The table below lists the band gaps of 15 crystals that contain fluorine, calculated with G0W0@PBE in VASP 6.6.1. The structures themselves were relaxed with LDA, not with the method used for the values. The mean atomic mass is not a calculated result. It follows directly from the formula.

| crystal | structure | mean atomic mass (u) | band gap (eV) |
|---|---|---|---|
| BaCdSbF | P4/nmm | 97.6 | 0.857 |
| SnF2 | fluorite | 52.2 | 4.787 |
| Cs2NaYF6 | Fm-3m | 49.2 | 10.923 |
| Cs2TlBiF6 | Fm-3m | 79.3 | 4.103 |
| CdF2 | fluorite | 50.1 | 5.701 |
| K2SiF6 | Fm-3m | 24.5 | 12.411 |
| KHF2 | I4/mcm | 19.5 | 11.590 |
| NaGaF4 | R-3m | 28.1 | 8.222 |
| Cs2YAgF6 | Fm-3m | 57.7 | 6.287 |
| BaCdAsF | P4/nmm | 85.9 | 1.577 |
| TiOF2 | P4/mmm | 25.5 | 4.221 |
| NaInF4 | R-3m | 35.6 | 7.828 |
| NaTlF4 | R-3m | 50.6 | 5.307 |
| AgBiF4 | R-3m | 65.5 | 4.725 |
| NaBr2F | P4/mmm | 50.4 | 2.527 |

- K2SiF6 has the largest band gap, 12.411 eV, and BaCdSbF the smallest, 0.857 eV.
- There is a clear tendency in the table. Crystals whose mean atomic mass is higher usually have a band gap that is smaller.
- Not every pair follows this. For Cs2YAgF6 and TiOF2 the mean atomic mass is 57.7 u and 25.5 u, and the band gap is 6.287 eV and 4.221 eV, so Cs2YAgF6 has the higher mean atomic mass but the larger band gap.
- AgBiF4 is another exception: its mean atomic mass is higher than that of NaBr2F (65.5 u against 50.4 u), yet its band gap is larger (4.725 eV against 2.527 eV).
- The 3 crystals that contain cadmium have a mean band gap of 2.712 eV, the others one of 6.911 eV.